Table of formation energy and mean nearest-neighbour distance for crystals that contain silicon

Using PET-MAD-S 1.6 as implemented in UPET, the formation energy and mean nearest-neighbour distance were computed for 21 crystals that contain silicon. The table summarizes these values.

\begin{tabular}{lrrr}
\hline
crystal & structure & formation energy (eV/atom) & mean nearest-neighbour distance (Å) \\
\hline
BeSiN2 & Pca2\_1 & -1.318 & 1.7023 \\
Si5C7 & C2 & 0.281 & 1.7453 \\
HfSi3Ge2N8 & Cm & -0.740 & 1.8674 \\
Si2C & I4\_1/amd & 0.121 & 1.9022 \\
TaSiC2 & R3m & -0.055 & 1.9520 \\
Ta2Si3Ge3C2 & R3m & 0.384 & 2.1377 \\
NbSiGe2Sn2C2 & P3m1 & 0.499 & 2.1568 \\
ZnCu3SiSn3P8 & C2 & -0.105 & 2.3132 \\
SiGe2 & Pm & 0.004 & 2.4008 \\
Si3Sn & Pmma & 0.119 & 2.4282 \\
ZrV3Si4 & Pm & -0.513 & 2.4456 \\
Si7GeSn4 & Cm & 0.129 & 2.4482 \\
ZrTaSi2 & P2\_1/m & -0.728 & 2.5291 \\
Ti6VW3Si6 & P312 & -0.681 & 2.5308 \\
CaZrSi2Ge2 & Imm2 & -0.331 & 2.5721 \\
LaRh3Si2 & P6/mmm & -1.082 & 2.5747 \\
W2Si3Ge & P4mm & -0.184 & 2.5973 \\
TiNbSi2 & P-6m2 & -0.377 & 2.6606 \\
SiSn3 & P3m1 & 0.131 & 2.6835 \\
InSi & I-4m2 & 0.444 & 2.7604 \\
Ba3Al2Si2 & Immm & -0.468 & 2.9692 \\
\hline
\end{tabular}

Of all the entries, BeSiN2 shows the smallest mean nearest-neighbour distance and Ba3Al2Si2 the largest, with values of 1.7023 Å and 2.9692 Å respectively. For the crystals listed, the formation energy and the mean nearest-neighbour distance appear to vary independently of each other.